# Table of mean nearest-neighbour distance and net spin moment per atom for crystals of space group P4mm

The table below lists the mean nearest-neighbour distance and net spin moment per atom of 10 crystals of space group P4mm. All values were calculated with PBE in the unnamed code.

| crystal | mean nearest-neighbour distance (Å) | net moment per atom (μB) |
|---|---|---|
| Mn2FeCo2Ni2Cu | 2.46 | 1.6 |
| Fe2Co2Au3Pt | 2.59 | 1.2 |
| ScTaFeCo | 2.64 | 0.3 |
| TiCo2Pd | 2.53 | 0.9 |
| MnBiSO2 | 2.15 | 0.8 |
| MnCoNiCu | 2.44 | 0.9 |
| NbCr2RuC2 | 1.98 | 0.1 |
| Sc2V2SiGe | 2.63 | 0.1 |
| MnCo2Pd | 2.51 | 1.8 |
| Mn2Pt3Ir3B2 | 2.23 | 1.0 |

The two ends of the mean nearest-neighbour distance column are ScTaFeCo, whose value of 2.64 Å is the largest, and NbCr2RuC2, whose value of 1.98 Å is the smallest. Knowing the mean nearest-neighbour distance of a crystal in this set says little about its net spin moment per atom. A similar mean nearest-neighbour distance does not mean a similar net spin moment per atom here. The mean nearest-neighbour distance is 2.53 Å for TiCo2Pd and 2.51 Å for MnCo2Pd, while the net spin moment per atom is 0.9 μB and 1.8 μB.